Young's modulus, bulk modulus and minimum direct gap of crystals of two elements

None of the values below were measured. The Young's modulus, bulk modulus and minimum direct gap of these 12 crystals of two elements were calculated with PBE+D3(BJ) in GPAW.

| crystal | structure | Young's modulus (GPa) | bulk modulus (GPa) | minimum direct gap (eV) |
|---|---|---|---|---|
| TiS3 | P2_1/m | 71.78 | 47 | 0.32 |
| Sb2S3 | P-3m1 | 48.49 | 37 | 0.35 |
| CdSe | zinc blende | 38.83 | 51 | 0.58 |
| GaSe | R3m | 48.87 | 32 | 0.79 |
| SeS | C2 | 33.60 | 22 | 1.23 |
| InS | C2/m | 51.93 | 38 | 1.47 |
| SbI3 | P-31m | 16.74 | 12 | 1.75 |
| CdI2 | R-3m | 23.61 | 18 | 2.13 |
| BiI3 | P-31m | 15.36 | 11 | 2.19 |
| BiBr3 | C2/m | 13.63 | 11 | 2.66 |
| MgI2 | R-3m | 26.37 | 18 | 3.68 |
| ZnCl2 | P4_2/nmc | 24.70 | 19 | 3.79 |

TiS3 tops the list for Young's modulus with 71.78 GPa, while BiBr3 comes last with 13.63 GPa. By and large, the higher the bulk modulus, the higher the Young's modulus.

Not every pair fits. With a bulk modulus of 51 GPa, CdSe is ahead of GaSe at 32 GPa, but its Young's modulus of 38.83 GPa is lower than the 48.87 GPa of GaSe. The 4 crystals that contain sulfur have a mean Young's modulus of 51.45 GPa, the others one of 26.01 GPa.